Calculated with LDA in Elk, the band gaps of 13 crystals that contain sulfur are set out below. All crystal structures were relaxed beforehand with PBE. The column of mean atomic mass follows directly from each formula rather than from the calculations.

<table>
<tr><th>crystal</th><th>structure</th><th>mean atomic mass (u)</th><th>band gap (eV)</th></tr>
<tr><td>Mg2Zn2SeS3</td><td>P3m1</td><td>44.3</td><td>1.5</td></tr>
<tr><td>LuTaS2</td><td>R-3m</td><td>105.0</td><td>0.0</td></tr>
<tr><td>Sn2SN</td><td>P4/mmm</td><td>70.9</td><td>0.0</td></tr>
<tr><td>Hg2SeS</td><td>P3m1</td><td>128.1</td><td>0.0</td></tr>
<tr><td>TaCu3S4</td><td>P-43m</td><td>62.5</td><td>1.8</td></tr>
<tr><td>Sn2SeS</td><td>Pmm2</td><td>87.1</td><td>0.0</td></tr>
<tr><td>MgCdS2</td><td>P3m1</td><td>50.2</td><td>1.6</td></tr>
<tr><td>GeSnTeS</td><td>Cm</td><td>87.8</td><td>0.4</td></tr>
<tr><td>GeSnSeS</td><td>P4/mmm</td><td>75.6</td><td>0.0</td></tr>
<tr><td>Al2CdS4</td><td>I-4</td><td>42.1</td><td>2.4</td></tr>
<tr><td>Zn3CdTe2S2</td><td>P-4m2</td><td>78.5</td><td>0.5</td></tr>
<tr><td>CaS</td><td>rock salt</td><td>36.1</td><td>2.2</td></tr>
<tr><td>YPbPS</td><td>P4/mmm</td><td>89.8</td><td>0.0</td></tr>
</table>

Crystals with a higher mean atomic mass tend to have a smaller band gap. GeSnTeS is an exception: its mean atomic mass is higher than that of Sn2SN (87.8 u against 70.9 u), yet its band gap is larger (0.4 eV against 0.0 eV). The 4 crystals that contain tin have a mean band gap of 0.1 eV, against 1.1 eV for the rest.